Calculated density and mean nearest-neighbour distance of crystals of space group R3m

For 9 crystals of space group R3m, the table shows the density and mean nearest-neighbour distance. These were obtained from PET-MAD-S 1.6 calculations in UPET. The mean atomic mass depends only on the formula, not on the calculations.

```
crystal     density (g/cm³)  mean atomic mass (u)  mean nearest-neighbour distance (Å)
Ag3Au3Sn2            12.342                143.99                                2.841
BaHfBiAs              8.289                149.93                                2.962
BaHfBiP               8.032                138.94                                2.903
TiNb4C2N3             7.408                 48.55                                2.186
Hf4Te3SeS4            6.675                108.66                                2.640
YAl2InN4              5.981                 39.21                                2.186
MgGeN2                4.345                 31.24                                1.873
Al8Sb3AsP4            3.369                 48.75                                2.442
Mg2AsF                3.219                 35.63                                2.231
```

Crystals with a larger mean nearest-neighbour distance mostly have a higher mean atomic mass as well. There are exceptions. Mg2AsF and TiNb4C2N3 go against this tendency. The mean nearest-neighbour distance of Mg2AsF is larger, 2.231 Å against 2.186 Å. Yet its mean atomic mass is lower, 35.63 u against 48.55 u. The mean nearest-neighbour distance ranges from 1.873 Å for MgGeN2 to 2.962 Å for BaHfBiAs.

These calculations do not show whether all of these crystals can be made. Some exist only on paper.